Table of maximum shift of a host atom, density of states near the Fermi level and defect formation energy for point defects in crystals that contain phosphorus

For 9 point defects in crystals that contain phosphorus, the maximum shift of a host atom, density of states near the Fermi level and defect formation energy below were calculated with r2SCAN+rVV10 using the unnamed code.

| crystal | crystal structure | defect | max. shift of a host atom (Å) | DOS within 0.4 eV of the Fermi level (states/eV per atom) | defect formation energy (eV) |
|---|---|---|---|---|---|
| VCrP2Se8 | C2 | Cr-on-P antisite, cell of 36 atoms | 0.172 | 0.2 | −0.49 |
| InBP2 | P3m1 | P vacancy (4-fold site), cell of 35 atoms | 0.402 | 0.1 | −0.13 |
| TaNbAsP | Imm2 | Ta-on-Nb antisite, cell of 36 atoms | 0.004 | 0.2 | 0.27 |
| LiNi2P2 | I4/mmm | Ni vacancy, cell of 24 atoms | 0.064 | 0.5 | 1.29 |
| Co2P | I4/mmm | Co vacancy, +1.5% biaxial strain in the (001) plane, cell of 23 atoms | 0.049 | 0.6 | 1.40 |
| SrCaCu2P2 | P-3m1 | Ca-on-Cu antisite, cell of 24 atoms | 0.302 | 0.3 | 1.72 |
| V5P3N | P6_3/mcm | O interstitial, cell of 37 atoms | 0.664 | 0.8 | 2.15 |
| MoP | WC type | P vacancy, cell of 35 atoms | 0.059 | 0.5 | 3.36 |
| Sc7P3 | P6_3mc | Sc interstitial, cell of 41 atoms | 0.681 | 0.8 | 3.56 |

The highest defect formation energy belongs to the Sc interstitial in Sc7P3 (3.56 eV), the lowest defect formation energy to the Cr-on-P antisite in VCrP2Se8 (−0.49 eV). Defect formation energy and density of states near the Fermi level tend to rise together: a higher defect formation energy mostly means a higher density of states near the Fermi level. The Ca-on-Cu antisite in SrCaCu2P2 is an exception: its defect formation energy is higher than that of the Ni vacancy in LiNi2P2 (1.72 eV against 1.29 eV), yet its density of states near the Fermi level is lower (0.3 states/eV per atom against 0.5 states/eV per atom). The energies given are for neutral defects, taking the pure elements as the source and sink of exchanged atoms.